Computed distance to the site's neighbours and change in volume per atom of point defects in crystals that contain tin

For 10 point defects in crystals that contain tin, I calculated the distance to the site's neighbours and change in volume per atom with PBE in VASP, and the results are in the table below.

```
crystal     crystal structure                      defect  mean distance to neighbours (Å)  change in volume (%)
Sn4Se3S5                   Cm                      25% Bi                             2.81                   3.9
SiGeSnN4                 Imma  Sb-doped, cell of 28 atoms                             2.12                   3.4
SiSn3O8                  Cmmm  In-doped, cell of 24 atoms                             2.15                   1.5
CdSnSbP                   R3m  Se-doped, cell of 28 atoms                             2.78                   1.4
Si2Ge3SnN8                 Pm                     6.25% C                             1.95                   1.1
Si3Ge4Sn                 Pmm2                    6.25% As                             2.58                   0.7
Si2GeSnC2                P3m1  Ga-doped, cell of 24 atoms                             2.31                  −0.3
SiGe5Sn2                 P3m1                       5% Ga                             2.55                  −0.3
SiGe4Sn3                P-43m                       25% P                             2.60                  −0.9
Zn2HgSn3P6              P-4m2  Ga-doped, cell of 24 atoms                             2.41                  −2.1
```

Of all the crystals here, Sn4Se3S5 with 25% Bi has the largest change in volume per atom (3.9 %) and Ga-doped Zn2HgSn3P6 the smallest (−2.1 %). I can't see any clear relation between the change in volume per atom and the distance to the site's neighbours in this table.